What follows is a table of 6 crystals of space group I4mm together with their volume per atom and basal-plane Drude plasma energy, each value calculated with PBE in VASP 6.6.1.

```
crystal,volume per atom (Å³),basal-plane Drude plasma energy (eV)
Al3NiRu,13.39,4.611
Zr2HfCN2,12.29,7.011
CoCuRu,12.25,5.557
LaAl3Cu,19.80,4.416
HfNb2CN2,11.34,8.641
MoSiGe,14.48,2.028
```

The two properties tend to move in opposite directions: where the basal-plane Drude plasma energy is higher, the volume per atom is usually smaller. A counterexample appears with Zr2HfCN2 and CoCuRu: with 7.011 eV against 5.557 eV, Zr2HfCN2 has the higher basal-plane Drude plasma energy, and still its volume per atom is larger, at 12.29 Å³ compared with 12.25 Å³.